For 15 crystals of three elements, the table gives Fermi velocity and density of states near the Fermi level. The values come from LDA calculations that I run in GPAW 26.7.0. The structures come from an earlier relaxation with PBE, not with the method used here. No calculation goes into the mean atomic mass. The formula fixes it.

| crystal | structure | mean Fermi velocity (×10⁵ m/s) | mean atomic mass (u) | DOS within 0.2 eV of the Fermi level (states/eV per atom) |
|---|---|---|---|---|
| Zr2HfAl | Heusler | 2.54 | 96.98 | 1.4 |
| NiPdGe2 | Pmm2 | 6.14 | 77.59 | 0.3 |
| Ga2FeAg | Amm2 | 3.24 | 75.79 | 0.6 |
| NiCuRh | I4mm | 2.24 | 75.05 | 1.6 |
| HfNbN2 | P4/mmm | 8.38 | 74.85 | 0.4 |
| ZrHfN2 | P4/mmm | 9.86 | 74.43 | 0.3 |
| TiMoGe | R3m | 2.93 | 72.15 | 1.0 |
| Co2NiRh | Pmm2 | 2.53 | 69.87 | 1.1 |
| ScZr2Al | Heusler | 2.45 | 63.60 | 1.0 |
| Cu2SeS | P3m1 | 4.13 | 59.53 | 0.8 |
| WSiC2 | R3m | 3.36 | 58.99 | 0.4 |
| ZrTiN2 | R-3m | 6.67 | 41.78 | 0.4 |
| GaCuO2 | P3m1 | 1.36 | 41.32 | 0.4 |
| NbSiC2 | R3m | 3.33 | 36.25 | 0.5 |
| Si2GeC | P3m1 | 5.00 | 35.20 | 0.2 |

As a rule, though not a strict one, a crystal with a higher Fermi velocity has a lower density of states near the Fermi level. Against this tendency, TiMoGe has a higher Fermi velocity than GaCuO2 (2.93 ×10⁵ m/s against 1.36 ×10⁵ m/s) and yet a higher density of states near the Fermi level (1.0 states/eV per atom against 0.4 states/eV per atom). The mean Fermi velocity is 8.30 ×10⁵ m/s among the crystals that contain nitrogen (there are 3) and 3.27 ×10⁵ m/s among the others.